**Results for crystals of space group C2 that contain chlorine: lattice parameter c, mean nearest-neighbour distance and band gap**

The table below lists the lattice parameter c, mean nearest-neighbour distance and band gap of 8 crystals of space group C2 that contain chlorine, all calculated with PBE+D3(BJ) in VASP.

| crystal | c (Å) | mean nearest-neighbour distance (Å) | band gap (eV) |
|---|---|---|---|
| TiBr2Cl2 | 6.0949 | 2.337 | 1.75 |
| SiPbCl6 | 6.0887 | 2.312 | 3.43 |
| NiIrCl6 | 5.9333 | 2.334 | 0.00 |
| LuYCl6 | 6.3454 | 2.589 | 4.66 |
| TiBr3Cl | 6.1457 | 2.387 | 1.63 |
| Zn2GeP2Cl2 | 5.3508 | 2.315 | 0.44 |
| NiRuCl6 | 5.9643 | 2.332 | 0.00 |
| NiOsCl6 | 5.9877 | 2.339 | 0.00 |

- Averaged over the 3 crystals that contain nickel, the band gap is 0.00 eV. For the remaining crystals it is 2.38 eV.
- Crystals with a larger lattice parameter c mostly show a larger band gap too, although not every pair need follow this.
- The trend does not hold for TiBr3Cl and SiPbCl6. Although the lattice parameter c of TiBr3Cl is larger (6.1457 Å versus 6.0887 Å), its band gap (1.63 eV) is smaller than that of SiPbCl6 (3.43 eV).